Below are the gap between filled and empty levels, outward shift of the neighbours and defect formation energy of 10 selenium vacancies in crystals that contain sulfur. All values come from calculations with PBEsol in VASP 6.6.1.

| crystal | crystal structure | defect | gap between filled and empty levels (eV) | mean outward shift of neighbours (Å) | defect formation energy (eV) |
|---|---|---|---|---|---|
| Sn4Se5S3 | Cm | Se vacancy (site 1 of 3), cell of 23 atoms | 0.04 | 0.1 | 1.1 |
| Pb2SeS | Pmmm | Se vacancy, +0.75% biaxial strain in the (100) plane, cell of 31 atoms | 0.00 | −0.1 | 2.1 |
| Pb4Se3S | P4/mmm | Se vacancy (site 1 of 2), cell of 31 atoms | 0.00 | −0.1 | 2.1 |
| SnPbSeS | R3m | Se vacancy, cell of 27 atoms | 0.00 | −0.1 | 2.2 |
| Mo4Se7S | – | Se vacancy (site 1 of 3), sheet, cell of 35 atoms | 1.10 | 0.0 | 2.6 |
| Cd3TeSeS | P3m1 | Se vacancy, −1.5% biaxial strain in the (0001) plane, cell of 23 atoms | 0.33 | −0.3 | 2.7 |
| Cd3Se2S | P3m1 | Se vacancy (site 4 of 4), cell of 35 atoms | 0.85 | −0.5 | 2.7 |
| Cd2SeS | P3m1 | Se vacancy (site 2 of 2), cell of 31 atoms | 1.02 | −0.2 | 2.7 |
| Cd4Te2SeS | R3m | Se vacancy, cell of 31 atoms | 0.33 | −0.2 | 2.7 |
| Zn3SeS2 | P3m1 | Se vacancy (site 2 of 2), cell of 35 atoms | 1.39 | −0.5 | 3.3 |

- Crystals with a higher defect formation energy tend to have a smaller outward shift of the neighbours, though not without exception.
- Not every pair follows the tendency. The Se vacancy in Mo4Se7S has the higher defect formation energy (2.6 eV, compared with 2.1 eV for the Se vacancy in Pb2SeS), yet its outward shift of the neighbours is larger (0.0 Å, compared with −0.1 Å).
- With 3.3 eV, the defect formation energy of the Se vacancy in Zn3SeS2 is the highest in the table. The defect formation energy of the Se vacancy in Sn4Se5S3, 1.1 eV, is the lowest.

Each defect is neutral, and its energy is counted for atoms exchanged with the pure elements.